The following table gives calculated values for the net spin moment per atom outside the frozen 4f shells and band gap on the k-point mesh of 11 crystals that contain barium. The calculations were carried out in VASP 6.6.1 with PBE+U. Zero stands for any gap under 0.1 eV.

```
crystal,"net moment per atom, without frozen 4f (μB)",gap on the k-point mesh (eV)
BaHoCo4O7 (Cmc2_1),0.1,0.8
BaErFe4O7 (P1),0.1,1.8
BaDyFe4O7 (P2_1),0.1,1.9
Ba2ErNi4O8 (Cmmm),0.5,0.0
Ba3NdCoO6 (R-3c),0.0,2.2
Ba2NdFe3O7 (Fmmm),0.1,1.3
BaPr3Ni2O8 (Amm2),0.2,0.6
BaErNi2O5 (P4/mmm),0.3,0.0
BaTmCo4O7 (Cc),0.1,0.8
BaTb2Mn2O7 (C2/m),0.7,0.0
BaHoMn2O6 (Cmmm),0.7,0.0
```

The 3 crystals that contain iron have a mean band gap on the k-point mesh of 1.7 eV, while the others have a mean of 0.6 eV. Broadly speaking, the band gap on the k-point mesh decreases as the net spin moment per atom outside the frozen 4f shells increases in this set, so that a larger net spin moment per atom outside the frozen 4f shells generally means a smaller band gap on the k-point mesh.